**Outward shift of the neighbours, defect formation energy and maximum shift of a host atom across titanium vacancies**

Each row holds one of 11 titanium vacancies, with its outward shift of the neighbours, defect formation energy and maximum shift of a host atom as calculated by PET-OMat-S in UPET 0.3.1.

```
crystal     crystal structure                                                                 defect  mean outward shift of neighbours (Å)  defect formation energy (eV)  max. shift of a host atom (Å)
Ti5SnN6                  C2/m                             Ti vacancy (site 3 of 3), cell of 23 atoms                                  0.12                         2.279                           0.15
ZrTiSiGe                   Pm                             Ti vacancy (site 4 of 4), cell of 31 atoms                                 −0.06                         2.380                           0.14
HfTiN2                   Pmmn                                           Ti vacancy, cell of 31 atoms                                  0.06                         2.674                           0.11
TiNbSi4                  Amm2                                           Ti vacancy, cell of 29 atoms                                 −0.09                         2.716                           0.18
TiMoN2                  P-3m1                                           Ti vacancy, cell of 35 atoms                                  0.05                         3.177                           0.12
TiSiC2                 P6_3mc                                           Ti vacancy, cell of 31 atoms                                  0.56                         3.615                           1.65
Ti3WC2                   Ima2                             Ti vacancy (site 2 of 2), cell of 23 atoms                                  0.01                         4.195                           0.10
Ti3NbAl2C2               P3m1                             Ti vacancy (site 2 of 3), cell of 31 atoms                                  0.09                         5.096                           0.09
TiZn2O4                P4_322                                           Ti vacancy, cell of 27 atoms                                  0.27                        13.105                           0.42
BaTiO3                   Pmm2  Ti vacancy, +1.5% biaxial strain in the (100) plane, cell of 29 atoms                                  0.21                        13.740                           0.35
HfTi3O8                  Cmmm                             Ti vacancy (site 1 of 2), cell of 23 atoms                                  0.20                        14.692                           0.34
```

The Ti vacancy in Ti3NbAl2C2 shows the smallest maximum shift of a host atom (0.09 Å), while the Ti vacancy in TiSiC2 shows the largest (1.65 Å). The maximum shift of a host atom and the outward shift of the neighbours tend to rise together: a larger maximum shift of a host atom usually comes with a larger outward shift of the neighbours. The Ti vacancy in TiNbSi4 and the Ti vacancy in Ti3NbAl2C2 run against this tendency: the Ti vacancy in TiNbSi4 has the larger maximum shift of a host atom (0.18 Å against 0.09 Å), yet its outward shift of the neighbours is smaller (−0.09 Å against 0.09 Å). For the 3 crystals that contain silicon, the maximum shift of a host atom averages 0.66 Å, compared with 0.21 Å for the rest. The data set treats every defect as neutral and takes the pure elements as the source and sink of exchanged atoms.